Table of formation energy and band gap, crystals that contain oxygen

Calculated values of formation energy and band gap for 12 crystals that contain oxygen follow. Method: PBE. Program: unnamed code.

```
crystal,formation energy (eV/atom),band gap (eV)
Si4Ge3CO16 (C2),-2.070,4.291
GeSe2O6 (P2_1/c),-0.991,3.189
SnO2 (C222_1),-1.265,2.073
HfTi3O8 (Immm),-3.103,1.990
MgZnGe4O10 (Amm2),-1.664,1.656
MgZnSnO4 (Pmc2_1),-1.834,1.595
ScHfTiCuO6 (R3),-2.780,1.281
Ag2O3 (Fdd2),0.027,0.388
YAgSO (I-4m2),-1.525,0.000
DyAgO2 (I4_1/amd),-2.063,0.000
Tl2FePb2O6 (I4/mmm),-0.830,0.000
ZrGeO4 (P4/mmm),-2.037,0.000
```

No clear relation between the band gap and the formation energy is seen in this table. HfTi3O8 sits at the bottom in formation energy with -3.103 eV/atom. Ag2O3 sits at the top with 0.027 eV/atom.